Listed below are the density of states near the Fermi level and distance to the site's neighbours of 8 point defects in crystals that contain aluminium, as calculated using HSE06 and the unnamed code.

```json
[
  {"crystal": "Ti2AlC", "crystal structure": "P6_3/mmc", "defect": "N-doped, cell of 32 atoms", "DOS within 0.4 eV of the Fermi level (states/eV per atom)": 0.273, "mean distance to neighbours (Å)": 2.0747},
  {"crystal": "Al2Cu", "crystal structure": "I4/mcm", "defect": "25% Ir", "DOS within 0.4 eV of the Fermi level (states/eV per atom)": 0.332, "mean distance to neighbours (Å)": 2.5463},
  {"crystal": "AlCuPt2", "crystal structure": "P4/mmm", "defect": "25% Si", "DOS within 0.4 eV of the Fermi level (states/eV per atom)": 0.176, "mean distance to neighbours (Å)": 2.6876},
  {"crystal": "Al3Ir", "crystal structure": "P6_3/mmc", "defect": "12.5% Pt", "DOS within 0.4 eV of the Fermi level (states/eV per atom)": 0.191, "mean distance to neighbours (Å)": 2.6893},
  {"crystal": "AlRu", "crystal structure": "CsCl type", "defect": "25% Gd", "DOS within 0.4 eV of the Fermi level (states/eV per atom)": 0.356, "mean distance to neighbours (Å)": 2.7588},
  {"crystal": "Al", "crystal structure": "I4/mmm", "defect": "6.25% Ru", "DOS within 0.4 eV of the Fermi level (states/eV per atom)": 0.380, "mean distance to neighbours (Å)": 2.7642},
  {"crystal": "AlPt3", "crystal structure": "Cu3Au type", "defect": "Ge-doped, cell of 32 atoms", "DOS within 0.4 eV of the Fermi level (states/eV per atom)": 0.468, "mean distance to neighbours (Å)": 2.7649},
  {"crystal": "Ti3AlC", "crystal structure": "Pm-3m", "defect": "Sn-doped, cell of 35 atoms", "DOS within 0.4 eV of the Fermi level (states/eV per atom)": 0.472, "mean distance to neighbours (Å)": 2.9820}
]
```

The highest density of states near the Fermi level in the table is that of Sn-doped Ti3AlC, at 0.472 states/eV per atom, whereas AlCuPt2 with 25% Si, at 0.176 states/eV per atom, has the lowest. The data suggest that the density of states near the Fermi level is generally higher in crystals whose distance to the site's neighbours is larger. Not all crystals follow this pattern. The distance to the site's neighbours is larger for AlCuPt2 with 25% Si (2.6876 Å) than for N-doped Ti2AlC (2.0747 Å), whereas the density of states near the Fermi level of AlCuPt2 with 25% Si (0.176 states/eV per atom) is lower than that of N-doped Ti2AlC (0.273 states/eV per atom).